Below we give the band gaps for 10 crystals of space group P6_3mc, as calculated with rVV10 in Quantum ESPRESSO. We obtain the mean atomic mass from the chemical formula, not from the calculations.

| crystal | mean atomic mass (u) | band gap (eV) |
|---|---|---|
| PbI2 | 154 | 1.98 |
| CdPbTe2 | 144 | 0.57 |
| WTeSe | 130 | 0.74 |
| PbBr2 | 122 | 2.24 |
| MoTe2 | 117 | 0.66 |
| HgS | 116 | 0.00 |
| PbCl2 | 93 | 3.38 |
| WS2 | 83 | 0.00 |
| MoS2 | 53 | 0.00 |
| SiC | 20 | 2.20 |

- The band gap drops steadily through PbCl2 3.38 eV, PbBr2 2.24 eV, PbI2 1.98 eV, where a single element descends its group.
- Across the table, the mean atomic mass gives no clear indication of the band gap.
- We split the table into the 3 crystals that contain sulfur and the others. Their mean band gap is 0.00 eV and 1.68 eV, respectively.